Table of minimum direct gaps for crystals of space group R3m

For 7 crystals of space group R3m, the table gives the minimum direct gaps as calculated with PBEsol0 in VASP. The structures had been relaxed with PBE before these calculations. Mean atomic masses are taken from the formulas, not from the calculations.

```
crystal	mean atomic mass (u)	minimum direct gap (eV)
ZnHgSeS	94.25	1.2
LaCuSbCl	89.92	2.9
GaInAs2	83.60	0.7
LaCuAsCl	78.21	3.5
LaCuPCl	67.22	3.6
LaCuNCl	62.98	4.1
BaTiO3	46.64	5.2
```

The minimum direct gap is largest for BaTiO3 (5.2 eV) and smallest for GaInAs2 (0.7 eV). As a tendency, a lower mean atomic mass is found together with a larger minimum direct gap. Against this tendency, ZnHgSeS has a larger minimum direct gap than GaInAs2 (1.2 eV and 0.7 eV) and still a higher mean atomic mass (94.25 u and 83.60 u).